Computed maximum zone-centre phonon frequency without LO shift and volume per atom of crystals of four elements

In UPET, we ran PET-OMat-S calculations on 11 crystals of four elements. The table holds the resulting maximum zone-centre phonon frequency without LO shift and volume per atom. The mean atomic mass in the table is not a result of the calculations. It follows directly from the chemical formula.

```
crystal             max. phonon at Γ, no LO shift (cm⁻¹)  volume per atom (Å³)  mean atomic mass (u)
InBSbN (P3m1)                                        812                17.807                    65
Sr2NbGaN4 (P4mm)                                     789                15.510                    49
Al4InAs4N (R3m)                                      678                21.819                    54
La2ScBiO6 (P4/mmm)                                   651                15.555                    63
AlCoCuIr (F-43m)                                     318                12.651                    85
LuGaAsP (Pmm2)                                       298                26.587                    88
Zn4Te2SeS (P3m1)                                     289                25.710                    78
Mg2Cd2TeSe3 (Cm)                                     278                29.996                    80
Sc2GeTe2Se2 (Imm2)                                   237                26.796                    82
NiAuSnSb (P3m1)                                      210                20.447                   124
AgAuPdSn (P3m1)                                      173                21.492                   132
```

- Of all crystals in the table, InBSbN has the highest maximum zone-centre phonon frequency without LO shift (812 cm⁻¹), and AgAuPdSn has the lowest maximum zone-centre phonon frequency without LO shift (173 cm⁻¹).
- In most cases, the crystals whose maximum zone-centre phonon frequency without LO shift is higher are those whose mean atomic mass is lower.
- InBSbN and Al4InAs4N go against this tendency. The maximum zone-centre phonon frequency without LO shift is 812 cm⁻¹ for InBSbN and 678 cm⁻¹ for Al4InAs4N, so it is higher for InBSbN, but the mean atomic mass of InBSbN is higher: 65 u compared with 54 u.